**Table of distance to the site's neighbours, change in volume per atom and density of states near the Fermi level for point defects in crystals that contain aluminium**

Here are 11 point defects in crystals that contain aluminium with their distance to the site's neighbours, change in volume per atom and density of states near the Fermi level. Every value comes from a PBEsol calculation run in the unnamed code.

| crystal | crystal structure | defect | mean distance to neighbours (Å) | change in volume (%) | DOS within 0.4 eV of the Fermi level (states/eV per atom) |
|---|---|---|---|---|---|
| Al | I4/mmm | 6.25% Ru | 2.763 | -3.5 | 0.4 |
| Ti3Al8W | Amm2 | V-doped, cell of 36 atoms | 2.778 | -0.7 | 0.5 |
| ZnAlCu12Bi2 | P-6m2 | 25% Pb | 2.727 | -0.6 | 0.3 |
| AlPt2 | Pnma | 12.5% Pd | 2.785 | -0.3 | 0.4 |
| Al2Cu | I4/mcm | 6.25% Li | 2.915 | -0.1 | 0.3 |
| AlAs | rock salt | Si-doped, cell of 32 atoms | 2.582 | -0.1 | 0.4 |
| Al3Ir | P6_3/mmc | 12.5% Pt | 2.691 | 0.3 | 0.2 |
| AlNi3 | Cu3Au type | Fe-doped, cell of 32 atoms | 2.498 | 0.4 | 0.9 |
| Al6Ni3PtRu2 | P4/mmm | 16.7% Ge | 2.793 | 1.3 | 0.4 |
| AlPd | P2_13 | Cd-doped, cell of 32 atoms | 2.708 | 1.3 | 0.3 |
| Al2Pt | antifluorite | Sn-doped, cell of 48 atoms | 2.768 | 1.5 | 0.4 |

In this set, the distance to the site's neighbours does not follow the change in volume per atom in any obvious way. Of all the crystals here, Al2Cu with 6.25% Li has the largest distance to the site's neighbours (2.915 Å) and Fe-doped AlNi3 the smallest (2.498 Å).